Computed Poisson's ratio, transverse speed of sound and elastic constant C11 of crystals of space group Fm-3m that contain oxygen

Listed below are 9 crystals of space group Fm-3m that contain oxygen. For each, the Poisson's ratio, transverse speed of sound and elastic constant C11 were obtained by calculation with PET-OMat-S in UPET 0.3.1.

| crystal | Poisson's ratio | transverse speed of sound (km/s) | C11 (GPa) |
|---|---|---|---|
| Ba2MnMoO6 | 0.2798 | 3.15 | 178.50 |
| La2CrFeO6 | -0.0513 | 3.65 | 192.51 |
| SrFeRu2O6 | 0.3718 | 2.74 | 233.99 |
| SrCaRu2O6 | 0.3416 | 3.08 | 242.61 |
| Ca2CoWO6 | 0.3105 | 3.39 | 246.72 |
| Ba2YNbO6 | 0.2580 | 3.61 | 260.40 |
| Sr2TaGaO6 | 0.2719 | 3.57 | 261.42 |
| La2FeCoO6 | 0.2675 | 3.69 | 322.49 |
| WMoO6 | 0.2588 | 4.62 | 538.42 |

Crystals with a higher Poisson's ratio tend to have a lower transverse speed of sound. An exception is La2FeCoO6 compared with Ba2YNbO6. Although La2FeCoO6 has the higher Poisson's ratio, 0.2675 against 0.2580, its transverse speed of sound of 3.69 km/s is higher than the 3.61 km/s of Ba2YNbO6. Of all crystals listed, SrFeRu2O6 has the highest Poisson's ratio (0.3718) and La2CrFeO6 the lowest (-0.0513).